## Data on films with (11-20) faces: electron affinity, band gap and ionisation energy

For 10 films with (11-20) faces, the electron affinity, band gap and ionisation energy were calculated with HSE06 using the unnamed code, and the results are given below. The crystal structures were relaxed beforehand with PBEsol.

```
crystal	crystal structure	film	electron affinity (eV)	band gap (eV)	ionisation energy (eV)
Cd2H2BrClO2(11-20)	P3m1	5.5 Å	3.704	4.19	7.89
ZnHgSeS(11-20)	R3m	16.3 Å	4.464	1.73	6.19
GaAgBrN(11-20)	R3m	5.0 Å	4.458	1.69	6.15
CdHgTeS(11-20)	R3m	8.7 Å	4.144	1.70	5.85
Hg2TeSe(11-20)	P3m1	4.5 Å	3.476	2.23	5.71
Si2Ge(11-20)	P3m1	3.9 Å, H-capped	2.619	2.85	5.47
Al2GaSb3(11-20)	P3m1	4.3 Å	3.532	1.88	5.41
Gd2O3(11-20)	P-3m1	3.7 Å	1.401	3.75	5.15
CsVBr3(11-20)	P6_3/mmc	14.9 Å	2.234	2.54	4.77
SrCdSnH2(11-20)	P3m1	11.9 Å	3.775	0.69	4.46
```

Of all entries, Cd2H2BrClO2(11-20) has the largest band gap (4.19 eV) and SrCdSnH2(11-20) the smallest (0.69 eV). A larger band gap is, as a rule, accompanied by a smaller electron affinity. The tendency does not hold for Cd2H2BrClO2(11-20) and CsVBr3(11-20). Although the band gap of Cd2H2BrClO2(11-20), 4.19 eV, is larger than that of CsVBr3(11-20), 2.54 eV, its electron affinity of 3.704 eV is larger than the 2.234 eV of CsVBr3(11-20).